For 10 nickel vacancies, the table gives the maximum atomic spin moment, density of states near the Fermi level and defect formation energy as calculated with PBEsol in VASP 6.6.1.

```
crystal      crystal structure                                                            defect  max. spin moment of an atom (μB)  DOS within 0.4 eV of the Fermi level (states/eV per atom)  defect formation energy (eV)
Mn3AlNi4                 Im-3m                                      Ni vacancy, cell of 31 atoms                               3.5                                                        0.7                           1.2
MnFe2Ni6Pd3                 Pm  Ni vacancy (next to 2 Fe, 2 Mn, 4 Ni and 4 Pd), cell of 23 atoms                               3.6                                                        0.8                           1.6
Fe3Ni                    Fm-3m                                      Ni vacancy, cell of 31 atoms                               2.7                                                        1.1                           2.1
FeNi                      R-3m                                      Ni vacancy, cell of 31 atoms                               2.5                                                        1.1                           2.1
MnCoNi6                 P4/mmm              Ni vacancy (next to 4 Mn and 8 Ni), cell of 31 atoms                               3.4                                                        1.2                           1.8
MnCo4Ni3                 P-4m2        Ni vacancy (next to 8 Co, 2 Mn and 2 Ni), cell of 31 atoms                               2.9                                                        1.3                           2.0
MnNi9Pt2                  Cmmm                        Ni vacancy (site 1 of 4), cell of 23 atoms                               3.3                                                        1.4                           1.6
Ni2Pt                     Immm                                      Ni vacancy, cell of 26 atoms                               0.8                                                        1.5                           1.4
NiPt                    P4/mmm                                      Ni vacancy, cell of 31 atoms                               0.8                                                        1.5                           1.2
Ni                         fcc                                      Ni vacancy, cell of 26 atoms                               0.7                                                        1.5                           1.7
```

- On average, the density of states near the Fermi level comes to 1.5 states/eV per atom for the 3 crystals that contain platinum and to 1.1 states/eV per atom for the rest.
- Crystals with a higher density of states near the Fermi level mostly have a smaller maximum atomic spin moment.
- The tendency does not hold for the Ni vacancy in MnNi9Pt2 and the Ni vacancy in FeNi. With 1.4 states/eV per atom against 1.1 states/eV per atom, the Ni vacancy in MnNi9Pt2 has the higher density of states near the Fermi level, yet its maximum atomic spin moment (3.3 μB) is larger than that of the Ni vacancy in FeNi (2.5 μB).

The defect energies assume neutral defects and atoms exchanged with the pure elements.